## Crystals that contain hydrogen: density of states near the Fermi level and Fermi velocity

This table covers 8 crystals that contain hydrogen. It gives their density of states near the Fermi level and Fermi velocity, calculated with r2SCAN. The program was Quantum ESPRESSO. Structures: relaxed first with PBE, a separate method. Unlike the other columns, the mean atomic mass follows from the formula.

| crystal | structure | DOS within 0.2 eV of the Fermi level (states/eV per atom) | mean atomic mass (u) | mean Fermi velocity (×10⁵ m/s) |
|---|---|---|---|---|
| HfH2 | fluorite | 0.411 | 60.17 | 2.82 |
| V2H | C2/m | 0.695 | 34.30 | 3.48 |
| NbH2 | fluorite | 0.320 | 31.64 | 5.64 |
| TiH | P4_2/mmc | 0.467 | 24.44 | 2.85 |
| CrH2 | fluorite | 0.257 | 18.00 | 5.02 |
| VH2 | fluorite | 0.458 | 17.65 | 3.55 |
| TiH2 | fluorite | 0.549 | 16.63 | 1.99 |
| ScH2 | fluorite | 0.219 | 15.66 | 6.05 |

- ScH2 has the highest Fermi velocity in the table, 6.05 ×10⁵ m/s. TiH2 has the lowest Fermi velocity, 1.99 ×10⁵ m/s.
- In most cases a higher density of states near the Fermi level goes with a lower Fermi velocity. This is a tendency, not a law.
- An exception: V2H has a higher density of states near the Fermi level than HfH2 (0.695 states/eV per atom against 0.411 states/eV per atom). Its Fermi velocity is higher all the same (3.48 ×10⁵ m/s against 2.82 ×10⁵ m/s).